# Table of longitudinal speed of sound, Poisson's ratio and volume per atom for crystals that contain germanium

For 11 crystals that contain germanium, the longitudinal speed of sound, Poisson's ratio and volume per atom were calculated with PET-OMat-S using UPET and are given below.

| crystal | longitudinal speed of sound (km/s) | Poisson's ratio | volume per atom (Å³) |
|---|---|---|---|
| Si5GeC4 (Imm2) | 9.6 | 0.1927 | 12.08 |
| Si4GeC3 (P-43m) | 9.3 | 0.2060 | 12.86 |
| Si7Ge3 (R3m) | 6.9 | 0.2055 | 21.29 |
| Ti4Ni4Si3Ge (Pm) | 6.8 | 0.2813 | 13.38 |
| V3Co3Si2GeSn (Pm) | 5.7 | 0.3145 | 14.35 |
| CoPd3Si3Ge (Pm) | 5.4 | 0.3276 | 14.59 |
| ZrNbSiGe (Pmm2) | 5.3 | 0.3612 | 17.74 |
| TmFe2SiGe (I4mm) | 5.1 | 0.2872 | 15.18 |
| Hf4Si3Ge (P2/m) | 4.1 | 0.3478 | 18.12 |
| GeTe (R3m) | 3.1 | 0.2283 | 28.34 |
| GeSnTeSe (R3m) | 3.0 | 0.2590 | 28.49 |

The volume per atom and the longitudinal speed of sound tend to run in opposite directions: a larger volume per atom usually comes with a lower longitudinal speed of sound. Si7Ge3 does not follow this tendency: its volume per atom is larger than that of CoPd3Si3Ge (21.29 Å³ compared with 14.59 Å³), yet its longitudinal speed of sound is higher (6.9 km/s compared with 5.4 km/s). In this set, Si5GeC4 has the smallest volume per atom, 12.08 Å³, and GeSnTeSe the largest, 28.49 Å³.

Some of these crystals exist only on paper, and calculations of this kind do not show which of them can be made.